Here are 9 films with (0001) faces, each with its work function, density of states near the Fermi level and net spin moment per atom. None of these numbers is measured. They come from r2SCAN calculations that I ran in the unnamed code. Before these calculations, I had relaxed the crystal structures with PBE.

| crystal | crystal structure | film | work function (eV) | DOS within 0.2 eV of the Fermi level (states/eV per atom) | net moment per atom (μB) |
|---|---|---|---|---|---|
| Fe2Ni9Pt(0001) | P-3m1 | 18.6 Å | 5.135 | 0.70 | 1.1 |
| Co(0001) | – | 14 Å, Co at the surface | 4.968 | 0.74 | 1.8 |
| Fe2Co5(0001) | – | 14 Å, Fe at the surface | 4.863 | 0.96 | 2.1 |
| Co5Ag2(0001) | – | 14 Å, Ag at the surface | 4.822 | 0.69 | 1.3 |
| Co5Ni2(0001) | – | 14 Å, Ni at the surface | 4.676 | 0.86 | 1.5 |
| Fe3Co2(0001) | – | 8 Å, Co at the surface | 4.433 | 0.63 | 2.5 |
| Fe3CoNi(0001) | – | 8 Å, Ni at the surface | 4.432 | 0.70 | 2.3 |
| Fe3CoPd(0001) | – | 8 Å, Pd at the surface | 4.399 | 0.67 | 2.2 |
| MnFe3Co(0001) | – | 8 Å, Mn at the surface | 3.543 | 0.59 | 2.9 |

The density of states near the Fermi level and the work function largely move in step: the higher the one, the larger the other, as a rule. Co5Ni2(0001) and Fe2Ni9Pt(0001) break the pattern. With 0.86 states/eV per atom, Co5Ni2(0001) has the higher density of states near the Fermi level (against 0.70 states/eV per atom for Fe2Ni9Pt(0001)), while its work function of 4.676 eV is smaller than the 5.135 eV of Fe2Ni9Pt(0001). Fe2Co5(0001) has the highest density of states near the Fermi level here (0.96 states/eV per atom), while MnFe3Co(0001) sits at the other end with 0.59 states/eV per atom.